Calculated elastic constant C13, Young's modulus and elastic constant C11 for crystals of space group P-6

Here we collect 7 crystals of space group P-6. For each, the elastic constant C13, Young's modulus and elastic constant C11 were calculated with MACE-MPA-0, using MACE.

| crystal | C13 (GPa) | Young's modulus (GPa) | C11 (GPa) |
|---|---|---|---|
| TaNbCN | 195.64 | 212 | 341 |
| Ti3Pt3Si2Ge | 142.23 | 177 | 240 |
| Ni6SiGeSn | 129.04 | 99 | 201 |
| Hf3Si3N8 | 91.55 | 53 | 166 |
| Ti3Si3N8 | 76.23 | 114 | 165 |
| Zr3Si3N8 | 72.09 | 40 | 107 |
| Mn3Cu3SbP2 | 40.23 | 72 | 113 |

For the Young's modulus, the two extremes are TaNbCN, at 212 GPa, and Zr3Si3N8, at 40 GPa. Crystals with a higher elastic constant C11 mostly have a higher Young's modulus as well, although this is a tendency rather than a strict rule. Not every pair follows this. Although Ni6SiGeSn has a higher elastic constant C11 than Ti3Si3N8 (201 GPa against 165 GPa), its Young's modulus is lower (99 GPa against 114 GPa). For Ti3Si3N8 114 GPa, Zr3Si3N8 40 GPa, Hf3Si3N8 53 GPa, which differ only in one element from the same group, there is no consistent rise or fall in the Young's modulus.